Table of minimum direct gaps for crystals that contain oxygen

For 19 crystals that contain oxygen, the table gives the minimum direct gaps as calculated in the unnamed plane-wave code at the r2SCAN level. Structure relaxation was done separately, with r2SCAN+rVV10, before these runs. The column for mean atomic mass comes from the formula, not from the calculations.

| crystal | structure | mean atomic mass (u) | minimum direct gap (eV) |
|---|---|---|---|
| CO2 | rutile | 14.67 | 7.785 |
| CO2 | Pa-3 | 14.67 | 7.595 |
| MoO3 | P2_1/m | 35.99 | 3.201 |
| HfSi2GeO8 | Pmm2 | 36.27 | 3.958 |
| ZnMoO4 | C2/c | 37.55 | 3.200 |
| HfTi2GeO8 | Pmm2 | 39.57 | 2.829 |
| MgZnSn2O4 | P4mm | 48.89 | 1.751 |
| CaZnSn2O4 | P4mm | 50.86 | 2.040 |
| HfGeSn2O8 | Pmm2 | 51.38 | 1.543 |
| MgSn3O4 | P4mm | 55.55 | 2.002 |
| Ge3Sn5O8 | Imm2 | 58.71 | 0.700 |
| ZnCdSn2O4 | P4mm | 59.90 | 1.369 |
| ZnSn3O4 | P4mm | 60.69 | 1.957 |
| GeSn3O4 | P4mm | 61.59 | 1.830 |
| HfTa2GeO8 | Pmm2 | 61.75 | 1.536 |
| W3MoO8 | P-6m2 | 64.62 | 1.371 |
| SnO | Pmn2_1 | 67.35 | 2.390 |
| AgPbBrO | P4/nmm | 102.74 | 0.688 |
| PbO | P6_3mc | 111.60 | 2.280 |

Compared pair by pair, the crystal whose minimum direct gap is larger usually has the lower mean atomic mass. The tendency does not hold for PbO and Ge3Sn5O8. Although PbO has a larger minimum direct gap (2.280 eV against 0.700 eV), its mean atomic mass of 111.60 u is higher than the 58.71 u of Ge3Sn5O8. The minimum direct gap hardly separates Ge3Sn5O8 (0.700 eV) from AgPbBrO (0.688 eV). Their mean atomic masses, 58.71 u and 102.74 u, are clearly apart. CO2 (rutile) has the largest minimum direct gap in the table, 7.785 eV, and AgPbBrO has the smallest minimum direct gap, 0.688 eV.

These results say nothing about whether each crystal can actually be made, and some are known only from calculations.